For this table I ran ABINIT with PBE on 7 films that contain potassium and took their surface energy and band gap from the output.

```
crystal         crystal structure    film  surface energy (J/m²)  band gap (eV)
KAu2(10-10)              P6_3/mmc   5.0 Å                    0.3           0.00
K3P(0001)                P6_3/mmc  15.2 Å                    0.2           0.24
KI(110)                 CsCl type  15.4 Å                    0.1           3.03
K3I2Br(10-10)               P-3m1  17.2 Å                    0.2           3.17
KBr(001)                rock salt   6.7 Å                    0.1           4.32
KTl2Bi(110)               Heusler   8.6 Å                    0.2           0.00
K5AuSb2(10-10)               R-3m   6.9 Å                    0.3           0.00
```

I see a general trend: a higher surface energy usually comes with a smaller band gap. Compare K3I2Br(10-10) with KI(110). The surface energy of K3I2Br(10-10) is 0.2 J/m², that of KI(110) 0.1 J/m², but the band gap of K3I2Br(10-10), 3.17 eV, is larger than that of KI(110), 3.03 eV.